### Lattice parameter a and band gap in crystals with the spinel structure that contain oxygen, calculated values

The table lists the lattice parameter a and band gap of 11 crystals with the spinel structure that contain oxygen, calculated with r2SCAN in GPAW 26.7.0.

| crystal | a (Å) | band gap (eV) |
|---|---|---|
| MgAl2O4 | 8.1069 | 6.147 |
| MnAl2O4 | 8.2209 | 3.087 |
| MgGa2O4 | 8.3719 | 4.067 |
| CdAl2O4 | 8.3930 | 3.368 |
| CaCo2O4 | 8.4403 | 1.695 |
| MgTi2O4 | 8.4697 | 0.000 |
| MnGa2O4 | 8.4781 | 1.552 |
| MnFe2O4 | 8.4845 | 0.000 |
| V2MnO4 | 8.4958 | 0.000 |
| ZnRh2O4 | 8.5506 | 1.325 |
| CdRh2O4 | 8.8306 | 1.193 |

A larger band gap mostly goes with a smaller lattice parameter a. ZnRh2O4 has a larger band gap than MgTi2O4 (1.325 eV against 0.000 eV). Its lattice parameter a, at 8.5506 Å, is nevertheless larger than the 8.4697 Å of MgTi2O4. CdRh2O4 and MnFe2O4 form a further exception: CdRh2O4 has the larger band gap (1.193 eV against 0.000 eV), yet its lattice parameter a is larger than that of MnFe2O4 (8.8306 Å against 8.4845 Å). Of the crystals listed, CdRh2O4 has the largest lattice parameter a, at 8.8306 Å, and MgAl2O4 the smallest, at 8.1069 Å.